The following table gives calculated values of outward shift of the neighbours and maximum shift of a host atom for 9 cobalt vacancies. All calculations used PET-OMat-S and were run in UPET.

```
crystal	crystal structure	defect	mean outward shift of neighbours (Å)	max. shift of a host atom (Å)
Fe4Co3Rh	P4/mmm	Co vacancy (site 3 of 3), cell of 31 atoms	-0.066	0.1
Al3FeCo4	Im-3m	Co vacancy, cell of 31 atoms	-0.060	0.1
CoPtO2	R-3m	Co vacancy, cell of 27 atoms	0.093	0.1
MnCo2Ge	Heusler	Co vacancy, cell of 31 atoms	-0.077	0.1
CoBi	NiAs type	Co vacancy, cell of 31 atoms	-0.010	0.0
HfCo2	cubic Laves	Co vacancy, cell of 23 atoms	-0.017	0.0
LaCo2B2	I4/mmm	Co vacancy, cell of 24 atoms	-0.065	0.1
V2Co3Si4	P-3m1	Co vacancy (next to 8 Si), cell of 35 atoms	-0.033	0.1
BaCoO3	P6_3/mmc	Co vacancy, cell of 29 atoms	0.196	0.2
```

Plotting the outward shift of the neighbours against the maximum shift of a host atom for these entries gives no recognizable trend.